### Minimum direct gaps of crystals of four elements

The minimum direct gaps shown below were computed for 14 crystals of four elements using PBE in Quantum ESPRESSO. All calculations start from crystal structures that were first relaxed with r2SCAN. The mean atomic mass simply reflects the formula of each crystal and is not a calculated result.

```
crystal	minimum direct gap (eV)	mean atomic mass (u)
Zr2SnPb3O9 (Cmmm)	2.638	71
HfSi2GeO8 (Pmmm)	1.928	36
NaAsNCl (R3m)	1.842	37
KHf2InO6 (P4/mmm)	0.430	61
Y2Tl2S3O (Pm)	1.883	87
ZrTi2Pb3O9 (P4/mmm)	1.697	64
CsPbIBr2 (Amm2)	1.464	125
KHf2AlO6 (P4/mmm)	0.567	52
KScHf2O6 (P4/mmm)	2.148	54
K2Y2S3O (Pm)	2.340	46
Sc2AlIn3N6 (Amm2)	1.522	45
NaAsIN (R3m)	0.981	60
ZrSiGe2O8 (Cmmm)	2.268	33
GaB2PN2 (P3m1)	0.834	25
```

There is no evident connection here between the minimum direct gap and the mean atomic mass.

These results do not establish that each crystal can actually be made. Some of the structures considered exist only on paper.